**Films that contain potassium compared by minimum direct gap and ionisation energy**

For 10 films that contain potassium, the minimum direct gap and ionisation energy were calculated with HSE06, using VASP, and the results are collected in the following table. Prior to these calculations, all structures were relaxed with PBE.

| crystal | crystal structure | film | minimum direct gap (eV) | ionisation energy (eV) |
|---|---|---|---|---|
| K2SiF6(110) | – | 12 Å, F at the surface | 8.73 | 10.0 |
| KNa2F3(001) | – | 8 Å, Na at the surface | 6.71 | 8.2 |
| KCdCl3(010) | Pnma | 6.1 Å | 4.94 | 8.1 |
| KCl(110) | rock salt | 6.8 Å | 5.26 | 6.6 |
| K2IBr(110) | P4/mmm | 14.8 Å | 4.30 | 6.0 |
| KYS2(11-20) | R-3m | 8.1 Å | 3.54 | 5.3 |
| K2HCl(11-20) | R-3m | 8.6 Å | 3.79 | 4.7 |
| K4BeAsP(11-20) | R3m | 11.3 Å | 1.10 | 2.9 |
| K2PdAs2(100) | Cmcm | 6.6 Å | 1.33 | 2.5 |
| K3P(0001) | P6_3/mmc | 5.1 Å | 0.76 | 2.3 |

Crystals with a larger minimum direct gap tend, on the whole, to have a higher ionisation energy as well. KCl(110) departs from this tendency. Its minimum direct gap is larger than that of KCdCl3(010) (5.26 eV against 4.94 eV), yet its ionisation energy is lower (6.6 eV against 8.1 eV). At the extremes of the table are K2SiF6(110), whose ionisation energy of 10.0 eV is the highest ionisation energy listed, and K3P(0001), whose ionisation energy of 2.3 eV is the lowest ionisation energy.